Calculated density, minimum direct gap and mean nearest-neighbour distance of crystals that contain sulfur

This table holds calculated density, minimum direct gap and mean nearest-neighbour distance for 10 crystals that contain sulfur. The method is r2SCAN+D3(BJ), the program GPAW. Mean atomic masses are taken from the formulas, not from the calculations.

| crystal | structure | density (g/cm³) | mean atomic mass (u) | minimum direct gap (eV) | mean nearest-neighbour distance (Å) |
|---|---|---|---|---|---|
| In2S3 | R-3m | 4.862 | 65.2 | 1.4 | 2.57 |
| SnS2 | Fd-3m | 4.383 | 60.9 | 1.6 | 2.57 |
| Mo2TeSe2S | P3m1 | 6.768 | 84.9 | 0.7 | 2.52 |
| SiSnSe3S | P3m1 | 5.003 | 69.3 | 1.3 | 2.55 |
| BaS2 | Cmce | 3.678 | 67.2 | 2.3 | 2.47 |
| Na3AsS4 | I-43m | 2.675 | 34.0 | 1.9 | 2.43 |
| K2BaS2 | P-3m1 | 2.895 | 55.9 | 3.3 | 3.09 |
| Ga3CuP2S2 | P-4m2 | 4.266 | 49.8 | 1.1 | 2.32 |
| WTeS | P6_3mc | 8.993 | 114.5 | 1.6 | 2.52 |
| BaAg2S2 | P-3m1 | 5.826 | 83.4 | 1.3 | 2.75 |

The mean nearest-neighbour distance ranges from 2.32 Å for Ga3CuP2S2 to 3.09 Å for K2BaS2. Sorting by mean atomic mass leaves the mean nearest-neighbour distance without any clear pattern.